The following values of substitution energy, distance to the site's neighbours and gap between filled and empty levels were computed for 9 point defects in crystals that contain chlorine. All calculations were performed with r2SCAN in the unnamed plane-wave code.

| crystal | crystal structure | defect | substitution energy (eV) | mean distance to neighbours (Å) | gap between filled and empty levels (eV) |
|---|---|---|---|---|---|
| Li6BrClO2 | P4/mmm | Mg-doped, cell of 30 atoms | 2.538 | 1.965 | 0.86 |
| KClO3 | P2_1/m | F-doped, cell of 40 atoms | 3.548 | 2.038 | 2.46 |
| SrCl2 | fluorite | Lu-doped, cell of 48 atoms | 3.650 | 2.880 | 0.00 |
| Ag5PS4Cl2 | Amm2 | Ge-doped, cell of 48 atoms | 0.498 | 2.224 | 0.00 |
| La5Pb3Cl | P6_3/mcm | Si-doped, cell of 36 atoms | 0.463 | 3.603 | 0.00 |
| Rb3Cr2Cl9 | P6_3/mmc | Re-doped, cell of 28 atoms | 3.606 | 2.396 | 0.55 |
| Ag3Br2Cl | P-3m1 | Zn-doped, cell of 24 atoms | 0.651 | 2.711 | 0.00 |
| Cu2WP2Cl2 | – | Ta-doped, sheet, cell of 28 atoms | -1.151 | 2.328 | 0.42 |
| GaTeCl | – | Si-doped, sheet, cell of 36 atoms | 1.877 | 2.091 | 0.75 |

On the whole, a larger gap between filled and empty levels is accompanied by a smaller distance to the site's neighbours, though some exceptions occur. Exceptions do occur. For Re-doped Rb3Cr2Cl9, a gap between filled and empty levels of 0.55 eV is found together with a distance to the site's neighbours of 2.396 Å, and for Ge-doped Ag5PS4Cl2, a gap between filled and empty levels of 0.00 eV together with a distance to the site's neighbours of 2.224 Å. Thus Re-doped Rb3Cr2Cl9 has the larger gap between filled and empty levels, but its distance to the site's neighbours is larger.